## Table of mean nearest-neighbour distance and density for crystals that contain selenium

The table lists mean nearest-neighbour distance and density for 10 crystals that contain selenium, calculated at the MACE-MPA-0+D3(BJ) level with MACE. Unlike the other columns, the mean atomic mass follows directly from the formula.

| crystal | structure | mean atomic mass (u) | mean nearest-neighbour distance (Å) | density (g/cm³) |
|---|---|---|---|---|
| HgSe | wurtzite | 140 | 2.681 | 7.8 |
| CdHgTeSe | Pmm2 | 130 | 2.720 | 6.7 |
| NaMo3Se3 | P6_3/m | 78 | 2.696 | 6.5 |
| Sb4Te3Se3 | C2/m | 111 | 2.883 | 6.3 |
| Sb2TeSeS | P2_1/m | 96 | 2.775 | 5.8 |
| CuBiP2Se6 | P-31c | 81 | 2.334 | 5.5 |
| Cu8Se3O | F-43m | 63 | 2.062 | 5.3 |
| Cd2SeS | P3m1 | 84 | 2.580 | 5.1 |
| Sc2GaInSe6 | P-6m2 | 75 | 2.618 | 4.9 |
| NaAlSe2 | I-42d | 52 | 2.510 | 3.5 |

Crystals with a higher density mostly have a higher mean atomic mass as well, though not without exception. The tendency does not hold for NaMo3Se3 and Sb2TeSeS. With a higher density (6.5 g/cm³ against 5.8 g/cm³), NaMo3Se3 still has a lower mean atomic mass (78 u against 96 u). Sb2TeSeS has heavier atoms than NaMo3Se3, yet it is less dense. Its volume per atom of 27.70 Å³, against 20.02 Å³ for NaMo3Se3, explains this, because density is mean atomic mass divided by volume per atom. Among these crystals, the highest density belongs to HgSe and the lowest density to NaAlSe2.